# Crystals of three elements, calculated volume per atom, net spin moment per atom outside the frozen 4f shells and formation energy

For 8 crystals of three elements, the volume per atom, net spin moment per atom outside the frozen 4f shells and formation energy were calculated with PBE+U in VASP. The values are given below. The column of mean atomic mass was obtained from the formula alone.

```
crystal           volume per atom (Å³)  net moment per atom, without frozen 4f (μB)  formation energy (eV/atom)  mean atomic mass (u)
PrGd2Ru (Pnma)                    28.5                                          3.7                      -0.195                 139.1
Nd2EuZn11 (Immm)                  19.3                                          0.5                      -0.310                  82.8
EuDy2O4 (Pnma)                    14.9                                          1.0                      -3.737                  77.3
ErVO4 (I4_1/amd)                  13.5                                          0.0                      -3.217                  47.0
NdEuCo17 (R3m)                    13.0                                          1.0                      -0.001                  68.3
ErMnO3 (P6_3cm)                   12.6                                          0.0                      -3.089                  54.0
NdVO3 (Pnma)                      12.3                                          0.0                      -3.232                  48.6
TbVO3 (Pnma)                      11.7                                          0.0                      -3.298                  51.6
```

PrGd2Ru has the largest volume per atom (28.5 Å³) and TbVO3 the smallest volume per atom (11.7 Å³). Crystals with a larger net spin moment per atom outside the frozen 4f shells mostly have a larger volume per atom as well. NdEuCo17 and Nd2EuZn11 run against this. NdEuCo17 has the larger net spin moment per atom outside the frozen 4f shells (1.0 μB against 0.5 μB), but its volume per atom, 13.0 Å³, is smaller than the 19.3 Å³ of Nd2EuZn11. Averaged over the 5 crystals that contain oxygen, the volume per atom is 13.0 Å³. Over the remaining crystals it is 20.3 Å³.